# Computed values of mean nearest-neighbour distance and band gap for crystals of space group R3m

In the table that follows, 8 crystals of space group R3m are listed together with their mean nearest-neighbour distance and band gap, as calculated with LDA in Quantum ESPRESSO.

| crystal | mean nearest-neighbour distance (Å) | band gap (eV) |
|---|---|---|
| Pb4Te2SeS | 3.0484 | 0.28 |
| In4SbAs2P | 2.6006 | 0.00 |
| ZnHgTeSe | 2.5602 | 0.00 |
| GePbAsP | 2.4167 | 0.20 |
| Ga5InP4 | 2.3507 | 0.00 |
| Al3BAs4 | 2.2946 | 0.42 |
| AlB3As2P2 | 2.0260 | 0.15 |
| ZnSnN2 | 2.0198 | 0.00 |

The values of the mean nearest-neighbour distance are scattered without apparent order when they are set against the band gap.